### Point defects in crystals that contain silicon compared by change in volume per atom and distance to the site's neighbours

Using PBEsol in the unnamed code, change in volume per atom and distance to the site's neighbours were calculated for 10 point defects in crystals that contain silicon, and the table gives the results.

| crystal | crystal structure | defect | change in volume (%) | mean distance to neighbours (Å) |
|---|---|---|---|---|
| Si2C3 | R3m | As-doped, cell of 70 atoms | 0.15 | 1.9275 |
| In2Si2O7 | C2/m | Ge-doped, cell of 44 atoms | 3.89 | 1.9555 |
| SiO2 | rutile | 12.5% Se | 5.84 | 1.9636 |
| FeCo2Si | Heusler | Ni-doped, cell of 32 atoms | 0.07 | 2.3940 |
| CoSi2 | fluorite | Ir-doped, cell of 24 atoms | 2.61 | 2.4258 |
| SiSn | zinc blende | As-doped, cell of 32 atoms | -0.71 | 2.4864 |
| HfPtSi | Pnma | 25% Au | 1.36 | 2.5382 |
| Co2SiGe | P2_1 | 25% Sb | 5.78 | 2.7030 |
| BaSi2 | Pnma | 3.12% Cl | -0.09 | 3.0958 |
| Ca5Si3 | I4/mcm | Sn-doped, cell of 32 atoms | 1.49 | 3.3008 |

Looking at the change in volume per atom alone, the range runs from -0.71 % for As-doped SiSn to 5.84 % for SiO2 with 12.5% Se. Comparing the change in volume per atom with the distance to the site's neighbours row by row gives no clear pattern.